## Calculated mean nearest-neighbour distance, ionisation energy, surface energy and minimum direct gap for films with (100) faces that contain sulfur

Recorded below are the mean nearest-neighbour distance, ionisation energy, surface energy and minimum direct gap of 13 films with (100) faces that contain sulfur. Every value was calculated with r2SCAN using the unnamed code.

| crystal | crystal structure | film | mean nearest-neighbour distance (Å) | ionisation energy (eV) | surface energy (J/m²) | minimum direct gap (eV) |
|---|---|---|---|---|---|---|
| HgSO4(100) | Pmn2_1 | 9.8 Å | 1.610 | 7.9 | 0.4 | 2.28 |
| CdSO4(100) | Pmn2_1 | 9.8 Å | 1.603 | 7.9 | 0.5 | 4.00 |
| Cd5Se4S(100) | Imm2 | 4.3 Å | 2.534 | 6.0 | 0.3 | 2.32 |
| MgNb2S4(100) | Pnnm | 5.7 Å | 2.434 | 4.2 | 1.2 | 0.52 |
| Cu2GeSe2S(100) | Cmc2_1 | 5.8 Å | 2.281 | 5.2 | 0.2 | 1.20 |
| Al2In2S5O(100) | C2 | 18.1 Å | 2.225 | 5.9 | 0.5 | 1.32 |
| KAuS(100) | Cmcm | 15.7 Å | 2.609 | 4.5 | 0.2 | 2.40 |
| Pb7SeS6(100) | C2/m | 8.6 Å | 2.726 | 4.8 | 0.4 | 0.97 |
| ThSO(100) | P4/nmm | 5.9 Å | 2.474 | 5.5 | 1.2 | 2.90 |
| Ag2S3(100) | Fdd2 | 12.0 Å | 2.221 | 5.6 | 0.5 | 1.30 |
| CuAsS(100) | Pnma | 16.9 Å | 2.255 | 4.4 | 0.5 | 0.34 |
| CuSbS2(100) | Pnma | 12.0 Å | 2.337 | 5.1 | 0.5 | 0.58 |
| ZnCd2Se2S(100) | I-4m2 | 6.3 Å | 2.472 | 5.9 | 0.4 | 1.99 |

Sorting the table by ionisation energy shows the minimum direct gap increasing for the most part. The tendency fails for Ag2S3(100) relative to KAuS(100): the ionisation energy is higher for Ag2S3(100) (5.6 eV, as against 4.5 eV), whereas the minimum direct gap is smaller (1.30 eV, as against 2.40 eV).